Point defects in crystals that contain nitrogen: distance to the site's neighbours and change in volume per atom

This table covers 7 point defects in crystals that contain nitrogen. For each of them it gives the distance to the site's neighbours and change in volume per atom. The values come from PBE calculations run in VASP.

```
crystal     crystal structure                      defect  mean distance to neighbours (Å)  change in volume (%)
Ga2InN3                  P3m1   C-doped, cell of 36 atoms                           2.0048                   0.6
Sc5InN6                  Cmmm  Ti-doped, cell of 24 atoms                           2.1843                  -1.7
MgSnN2                  P-6m2   C-doped, cell of 32 atoms                           2.2336                   1.2
ScAl3N4                  Pmm2                    8.33% Si                           1.7937                  -1.0
Sc2GaN3                  Immm                    16.7% Si                           2.7302                  20.3
InAlN2                   P3m1   C-doped, cell of 36 atoms                           2.1458                   0.3
ZrHf2Ti3N6               P2/m                     8.33% S                           2.4555                   4.3
```

Sorted by distance to the site's neighbours, the table starts with ScAl3N4 with 8.33% Si at 1.7937 Å. It ends with Sc2GaN3 with 16.7% Si at 2.7302 Å. In most pairs of crystals, the one with the larger distance to the site's neighbours also has the larger change in volume per atom. An exception appears with Ti-doped Sc5InN6 and C-doped Ga2InN3. With 2.1843 Å, Ti-doped Sc5InN6 has the larger distance to the site's neighbours, while C-doped Ga2InN3 has 2.0048 Å. The change in volume per atom of Ti-doped Sc5InN6, -1.7 %, is smaller than the 0.6 % of C-doped Ga2InN3.